## Crystals of three elements: densities of states near the Fermi level

The numbers below are calculated, not measured. They give densities of states near the Fermi level for 9 crystals of three elements, from LDA runs in SIESTA 5.4.2. I didn't calculate the mean atomic mass. It's taken from the formula of each crystal.

```
crystal   structure  DOS within 0.2 eV of the Fermi level (states/eV per atom)  mean atomic mass (u)
ZrMoTe4       P-6m2                                                      0.365                116.26
TaW3Mo2          Cm                                                      0.422                154.06
NiPdSi2        P2_1                                                      0.301                 55.32
In3AsN2       I-4m2                                                      0.162                 74.57
TaPtSe4        C2/m                                                      0.557                115.32
V6PN2          P312                                                      0.671                 40.52
Zn2BiBr        P3m1                                                      0.183                104.91
Sn2Se3S        P3m1                                                      0.424                 84.40
Co2RuSi6       Immm                                                      0.439                 43.05
```

I see no clear link between mean atomic mass and density of states near the Fermi level in this table. Of all these crystals, V6PN2 has the highest density of states near the Fermi level and In3AsN2 the lowest. The values are 0.671 states/eV per atom and 0.162 states/eV per atom.